**Table of minimum direct gap, electron affinity and ionisation energy: films that contain tin**

I used VASP with HSE06 to calculate the minimum direct gap, electron affinity and ionisation energy of the 18 films that contain tin in this table. The structures were relaxed beforehand with r2SCAN, not with the method used here.

\begin{tabular}{lrrrrr}
\hline
crystal & crystal structure & film & minimum direct gap (eV) & electron affinity (eV) & ionisation energy (eV) \\
\hline
ThPdSn(110) & half-Heusler & 14.2 Å & 0.4 & 3.275 & 3.61 \\
SnPbTe2(110) & P4/mmm & 9.5 Å & 0.7 & 3.665 & 4.39 \\
BeSnSb2(110) & I-42d & 14.9 Å & 0.8 & 4.399 & 4.85 \\
YAuSn(110) & half-Heusler & 4.7 Å & 0.8 & 3.211 & 3.92 \\
SrAlSnH(11-20) & P3m1 & 6.7 Å & 0.9 & 3.687 & 4.13 \\
Sn2Te5(010) & C2/m & 10.7 Å & 0.9 & 3.924 & 4.79 \\
Sn4PbTe4Se(100) & I4/mmm & 8.8 Å & 0.9 & 3.859 & 4.72 \\
Sn3N4(0001) & P6\_3/m & 8.6 Å & 1.0 & 5.422 & 6.41 \\
ZnSnAs2(110) & I-42d & 6.2 Å & 1.0 & 4.692 & 5.29 \\
Si2Ge3Sn(010) & Imm2 & 18.2 Å, H-capped & 1.1 & 3.376 & 4.45 \\
Si5Sn(010) & Imm2 & 17.8 Å, H-capped & 1.1 & 3.483 & 4.60 \\
ZnSnSb2(110) & I-42d & 8.9 Å & 1.2 & 4.280 & 4.87 \\
TiSnS4(110) & Imma & 7.5 Å & 1.4 & 5.245 & 6.69 \\
SnPb4Te5(11-20) & R-3m & 4.5 Å & 1.6 & 3.468 & 5.02 \\
Sn2Pb3Se4S(11-20) & R3m & 4.2 Å & 1.9 & 3.154 & 5.03 \\
KSn2AsBr2(11-20) & P-6m2 & 4.2 Å & 1.9 & 3.059 & 4.83 \\
SnPb2Se3(11-20) & P-3m1 & 4.3 Å & 2.0 & 3.145 & 5.02 \\
SiSn(11-20) & wurtzite & 4.2 Å, H-capped & 3.7 & 2.448 & 5.85 \\
\hline
\end{tabular}

- Sorting by minimum direct gap roughly sorts by ionisation energy too, since larger minimum direct gaps tend to come with higher ionisation energies.
- KSn2AsBr2(11-20) and Sn3N4(0001) go against this. KSn2AsBr2(11-20) has the larger minimum direct gap of the two, 1.9 eV compared with 1.0 eV, but its ionisation energy, 4.83 eV, is lower than the 6.41 eV of Sn3N4(0001).
- TiSnS4(110) has the highest ionisation energy in the table, 6.69 eV, and ThPdSn(110) has the lowest ionisation energy, 3.61 eV.